The maximum zone-centre phonon frequency without LO shift, elastic constant C13 and volume per atom in this table belong to 7 crystals that contain hydrogen and result from calculations with PET-OMat-S+D3(BJ) in UPET 0.3.1.

<table>
<tr><th>crystal</th><th>max. phonon at Γ, no LO shift (cm⁻¹)</th><th>C13 (GPa)</th><th>volume per atom (Å³)</th></tr>
<tr><td>CaReH9 (P6_3/mmc)</td><td>2113</td><td>22.93</td><td>7.970</td></tr>
<tr><td>SrReH9 (P6_3/mmc)</td><td>2145</td><td>19.70</td><td>8.839</td></tr>
<tr><td>Li5PH2 (P4/mmm)</td><td>928</td><td>3.10</td><td>12.329</td></tr>
<tr><td>Na5PH2 (P4/mmm)</td><td>781</td><td>2.63</td><td>20.627</td></tr>
<tr><td>K5PH2 (P4/mmm)</td><td>715</td><td>0.62</td><td>31.845</td></tr>
<tr><td>Rb5PH2 (P4/mmm)</td><td>652</td><td>0.21</td><td>37.200</td></tr>
<tr><td>K3HI2 (P4/mmm)</td><td>632</td><td>1.42</td><td>41.456</td></tr>
</table>

Sort the table by elastic constant C13, and the volume per atom mostly decreases along it. K3HI2 and K5PH2 go against the tendency. The elastic constant C13 of K3HI2 is higher (1.42 GPa, compared with 0.62 GPa), and still its volume per atom is larger: 41.456 Å³ compared with 31.845 Å³. Split the table into the 4 crystals that contain phosphorus and the rest. The mean elastic constant C13 is 1.64 GPa in the first group and 14.68 GPa in the second.